Here we compare 20 films with (100) faces that contain aluminium by their work function and surface energy. All values come from calculations with PBE in VASP 6.6.1.

| crystal | crystal structure | film | work function (eV) | surface energy (J/m²) |
|---|---|---|---|---|
| Al5As2N3(100) | I-4m2 | 7.1 Å | 3.87 | 0.8 |
| TiAl2(100) | Cmmm | 9.8 Å | 4.19 | 1.7 |
| TiAlPdAs(100) | Pmn2_1 | 9.0 Å | 4.15 | 1.2 |
| MgAl2(100) | Cmcm | 6.2 Å | 4.12 | 0.9 |
| Al2CoNi(100) | I4/mmm | 6.1 Å | 4.82 | 1.8 |
| Al6Cu(100) | C2/m | 8.9 Å | 4.17 | 1.0 |
| AlCoAg(100) | I4mm | 7.3 Å | 4.03 | 1.8 |
| TiAl3(100) | I4/mmm | 9.7 Å | 4.35 | 1.7 |
| AlCu2IN2(100) | I-4m2 | 3.8 Å | 5.19 | 0.3 |
| Al5Ag(100) | C2/m | 21.2 Å | 4.01 | 0.8 |
| Al5Ni(100) | Cmmm | 5.9 Å | 4.48 | 1.1 |
| ZnAl4Pd(100) | I422 | 9.3 Å | 4.05 | 1.0 |
| AlNi2As(100) | Pmn2_1 | 5.3 Å | 4.70 | 1.4 |
| AlGa2As2N(100) | I-4m2 | 5.7 Å | 4.71 | 0.7 |
| AlCu5(100) | C2/m | 19.0 Å | 4.85 | 1.4 |
| TiAl4Cu(100) | P4/nmm | 6.0 Å | 4.28 | 1.1 |
| AlCo(100) | Pmmn | 9.4 Å | 4.29 | 1.9 |
| Zn2Al5(100) | C2/m | 14.1 Å | 4.12 | 0.7 |
| Mn2AlAs(100) | P2_1 | 9.4 Å | 4.23 | 1.3 |
| LiAl3(100) | I4/mmm | 6.1 Å | 4.09 | 0.9 |

We find no clear pattern between the work function and the surface energy in these crystals. AlCoAg(100) and Al5Ag(100) have nearly the same work function (4.03 eV and 4.01 eV) but clearly different surface energies (1.8 J/m² and 0.8 J/m²).